**Worked example with crystals of space group P-6m2: mean nearest-neighbour distance and density**

In this example, CP2K and LDA were used to calculate the mean nearest-neighbour distance and density for 9 crystals of space group P-6m2, and the results are collected in the table below. The mean atomic mass in the table is not a calculated result. It follows directly from the chemical formula.

| crystal | mean nearest-neighbour distance (Å) | mean atomic mass (u) | density (g/cm³) |
|---|---|---|---|
| KIn9CoNi | 2.748 | 99 | 7.35 |
| Cd2IBr3 | 2.696 | 99 | 4.69 |
| Sc2AlP3 | 2.578 | 35 | 3.34 |
| TiMoSe4 | 2.519 | 77 | 6.34 |
| Al2SeS | 2.363 | 41 | 3.06 |
| Ti4Al2CN | 2.245 | 34 | 4.37 |
| AlP5N6 | 1.811 | 22 | 2.95 |
| GeSiC2 | 1.800 | 31 | 3.59 |
| ZnSiN2 | 1.796 | 30 | 4.50 |

One trend stands out: when the mean nearest-neighbour distance is larger, the mean atomic mass is in most cases higher too. Looking closely, Sc2AlP3 and TiMoSe4 do not fit the pattern. The mean nearest-neighbour distance is 2.578 Å for Sc2AlP3 and 2.519 Å for TiMoSe4, while the mean atomic mass is 35 u for Sc2AlP3 and 77 u for TiMoSe4, so the mean atomic mass of Sc2AlP3 is lower. The largest mean nearest-neighbour distance belongs to KIn9CoNi, at 2.748 Å. At the other end sits ZnSiN2, whose mean nearest-neighbour distance of 1.796 Å is the smallest in the table.

With LDA, volumes are usually a little smaller than measured ones, so the densities are a little too high.